The table gives volume per atom and density for 8 crystals of space group Fm-3m, calculated with PET-OMat-S+D3(BJ) in UPET. Mean atomic mass is not a calculated result. It follows from the formula.

```json
[
  {"crystal": "Cs2HfCl6", "mean atomic mass (u)": 73, "volume per atom (Å³)": 31.397, "density (g/cm³)": 3.861},
  {"crystal": "Cs2NaInCl6", "mean atomic mass (u)": 62, "volume per atom (Å³)": 29.592, "density (g/cm³)": 3.458},
  {"crystal": "Ba2YNbO6", "mean atomic mass (u)": 55, "volume per atom (Å³)": 15.331, "density (g/cm³)": 5.984},
  {"crystal": "Sr2NbGaO6", "mean atomic mass (u)": 43, "volume per atom (Å³)": 12.580, "density (g/cm³)": 5.727},
  {"crystal": "Sr2NiWO6", "mean atomic mass (u)": 51, "volume per atom (Å³)": 12.562, "density (g/cm³)": 6.791},
  {"crystal": "Sr2TaGaO6", "mean atomic mass (u)": 52, "volume per atom (Å³)": 12.485, "density (g/cm³)": 6.942},
  {"crystal": "BaCaTi2O6", "mean atomic mass (u)": 37, "volume per atom (Å³)": 12.225, "density (g/cm³)": 5.014},
  {"crystal": "Sr2VGaO6", "mean atomic mass (u)": 39, "volume per atom (Å³)": 11.630, "density (g/cm³)": 5.596}
]
```

On the whole, the volume per atom is larger where the mean atomic mass is higher. Not every pair follows the tendency. Sr2TaGaO6 has a higher mean atomic mass than Sr2NbGaO6 (52 u and 43 u), but its volume per atom is smaller (12.485 Å³ and 12.580 Å³). Cs2HfCl6 has the largest volume per atom in the table, at 31.397 Å³, and Sr2VGaO6 the smallest, at 11.630 Å³.